This entry records Poisson's ratio and shear modulus of 12 crystals that contain scandium. The values were calculated with PET-OMAD-S, using UPET. The mean atomic mass needed no calculation beyond the formula.

\begin{tabular}{lrrrr}
\hline
crystal & structure & Poisson's ratio & shear modulus (GPa) & mean atomic mass (u) \\
\hline
ScGaAsP & R3m & 0.43 & 9.3 & 55.14 \\
Sc2TeS2 & Immm & 0.23 & 32.2 & 56.33 \\
Sc4BiSb3 & Pm-3m & 0.27 & 36.0 & 94.26 \\
ScAg2 & I4/mmm & 0.33 & 38.7 & 86.90 \\
Sc3Ni2Pt & P-3m1 & 0.33 & 46.8 & 74.56 \\
Sc6AlInN8 & P-42m & 0.35 & 47.3 & 32.72 \\
ScSi & Cmcm & 0.22 & 69.8 & 36.52 \\
Sc3InN & Pm-3m & 0.20 & 80.6 & 52.74 \\
ScAlIn2N4 & P2/m & 0.27 & 107.8 & 44.70 \\
Sc2InN3 & I4/mmm & 0.24 & 122.3 & 41.13 \\
Sc2AlInN4 & P4/mmm & 0.23 & 129.8 & 35.97 \\
YSc3AlN5 & Cm & 0.22 & 130.7 & 32.08 \\
\hline
\end{tabular}

Of the crystals listed, YSc3AlN5 had the highest shear modulus, 130.7 GPa, and ScGaAsP the lowest shear modulus, 9.3 GPa. In most pairs of crystals, the one with the higher mean atomic mass had the lower shear modulus. The comparison of ScAg2 with ScGaAsP ran the other way. With 86.90 u against 55.14 u, ScAg2 had the higher mean atomic mass, yet its shear modulus of 38.7 GPa was higher than the 9.3 GPa of ScGaAsP. A similar mean atomic mass (32.72 u for Sc6AlInN8, 32.08 u for YSc3AlN5) did not mean a similar shear modulus, which came out as 47.3 GPa and 130.7 GPa.